### Table of calculated maximum atomic spin moment and distance to the site's neighbours: point defects in crystals that contain gallium

The table below lists the maximum atomic spin moment and distance to the site's neighbours of 10 point defects in crystals that contain gallium. All values were calculated with PBEsol in VASP 6.6.1.

| crystal | crystal structure | defect | max. spin moment of an atom (μB) | mean distance to neighbours (Å) |
|---|---|---|---|---|
| AlGaO3 | R-3 | 8.33% N | 0.506 | 1.995 |
| Li3AlGa2O6 | C2/m | Ni-doped, cell of 48 atoms | 0.898 | 2.187 |
| GaInO3 | R32 | 25% Zn | 0.138 | 2.117 |
| GaAgTe2 | I-42d | Co-doped, cell of 32 atoms | 1.520 | 2.468 |
| Al5GaN6 | P31m | 5.56% C | 0.266 | 1.959 |
| MnGaNi | P6_3/mmc | Cu-doped, cell of 36 atoms | 3.072 | 2.652 |
| Al2GaInO6 | P-3m1 | Cd-doped, cell of 40 atoms | 0.216 | 2.090 |
| Ga3SbS4 | I4/mmm | Mn-doped, cell of 32 atoms | 3.676 | 2.501 |
| InGaZnO4 | R3m | 6.25% N | 0.367 | 2.128 |
| GaCuSe2 | I-42d | V-doped, cell of 32 atoms | 1.853 | 2.414 |

The largest distance to the site's neighbours in the table belongs to Cu-doped MnGaNi (2.652 Å), and the smallest belongs to Al5GaN6 with 5.56% C (1.959 Å). The distance to the site's neighbours and the maximum atomic spin moment mostly move in the same direction. A crystal with a larger distance to the site's neighbours usually also has a larger maximum atomic spin moment.

One exception: GaInO3 with 25% Zn has a larger distance to the site's neighbours than AlGaO3 with 8.33% N (2.117 Å against 1.995 Å), while the maximum atomic spin moment of GaInO3 with 25% Zn is smaller (0.138 μB against 0.506 μB). The 4 crystals that contain aluminium have a mean distance to the site's neighbours of 2.058 Å. For the others, the mean is 2.380 Å.